We calculated the minimum direct gap and effective hole mass of 9 crystals of space group I4mm with mBJ, using VASP. The table shows the results. The crystal structures had been relaxed with PBEsol before these calculations. The mean atomic mass was not calculated with the method above. It follows from the chemical formula.

```
crystal,minimum direct gap (eV),hole mass (mₑ),mean atomic mass (u)
YSc3InN5,1.112,0.431,40.9
YScAlN3,1.405,0.494,33.8
ScAlGaN3,1.796,0.431,30.6
HfTiSn2O6,2.646,0.571,56.0
TiSnPb2O6,3.011,0.731,67.7
HfTiGe2O6,3.222,0.738,46.8
ZrTiGe2O6,3.275,0.750,38.0
ZrSnPb2O6,3.698,0.785,72.0
HfSnPb2O6,3.754,0.798,80.8
```

As a tendency, the minimum direct gap increases with the effective hole mass, so crystals with a larger effective hole mass mostly show a larger minimum direct gap. An exception is YScAlN3, whose effective hole mass of 0.494 mₑ is larger than that of ScAlGaN3 (0.431 mₑ), while its minimum direct gap, 1.405 eV, is smaller than that of ScAlGaN3, 1.796 eV. The largest minimum direct gap belongs to HfSnPb2O6, at 3.754 eV, while YSc3InN5 has the smallest, at 1.112 eV. Some of the crystals considered here exist only on paper, and the calculations do not show whether all of them can be made.